### Band gaps of crystals of four elements

Values of band gaps for 11 crystals of four elements. They were calculated in SIESTA with vdW-DF-cx. Before these calculations, all structures had been relaxed with r2SCAN. Mean atomic mass comes from the formula alone, not from the calculations.

```
crystal             mean atomic mass (u)  band gap (eV)
YSc2AlN4 (Cmme)                    32.73           0.30
NbMoSi3C5 (Cm)                     33.32           0.00
Zr2AlAgO6 (Pmm2)                   41.33           1.65
Fe3CoNi4B4 (Amm2)                  42.04           0.00
Al4SbAs2P (P3m1)                   51.31           0.59
Hf2GeSnO8 (Imm2)                   56.36           1.87
ZrHfN2O (I4mm)                     62.75           1.66
TaNb3C2N2 (I4/mmm)                 63.96           0.00
Ni3PdSiGe3 (Pm)                    66.06           0.00
TaVWN3 (Amm2)                      76.29           0.00
GaAu2BiO4 (P-3m1)                  92.08           0.25
```

No clear trend connects band gap with mean atomic mass for these crystals. Split the table by whether the crystals contain oxygen. The 4 that do have a mean band gap of 1.36 eV. The others average 0.13 eV.